For 14 crystals of two elements, we collect here the minimum direct gaps as calculated with MS2 using VASP 6.6.1. The geometries were taken from an earlier relaxation carried out with rev-vdW-DF2. Note on the columns: the mean atomic mass is derived from the formula, not from the calculations.

| crystal | structure | minimum direct gap (eV) | mean atomic mass (u) |
|---|---|---|---|
| MgCl2 | CdI2 type | 6.31 | 31.7 |
| BN | P-6m2 | 4.90 | 12.4 |
| ZnCl2 | CdI2 type | 4.82 | 45.4 |
| BN | P6_3/mmc | 3.99 | 12.4 |
| PbO | P4/nmm | 2.23 | 111.6 |
| GeO | Pmn2_1 | 2.07 | 44.3 |
| PbO | wurtzite | 2.00 | 111.6 |
| SnO | Pmn2_1 | 1.94 | 67.4 |
| PbO | Pmn2_1 | 1.78 | 111.6 |
| PbO | Cmce | 1.77 | 111.6 |
| MoS2 | P6_3/mmc | 1.68 | 53.4 |
| MoSe2 | P6_3/mmc | 1.43 | 84.6 |
| MoTe2 | P6_3/mmc | 1.05 | 117.0 |
| WTe2 | P6_3/mmc | 0.99 | 146.3 |

The minimum direct gap spans from 0.99 eV for WTe2 up to 6.31 eV for MgCl2. Broadly, crystals with a larger minimum direct gap tend to have a lower mean atomic mass. Not every crystal follows this pattern. Compare PbO (P4/nmm) and MoS2, whose minimum direct gap values are 2.23 eV and 1.68 eV, respectively. Although the minimum direct gap of PbO (P4/nmm) is larger, its mean atomic mass (111.6 u) is higher than that of MoS2 (53.4 u). Taken as a group, the 3 crystals that contain molybdenum show a mean minimum direct gap of 1.39 eV. For the remaining crystals the mean is 2.98 eV.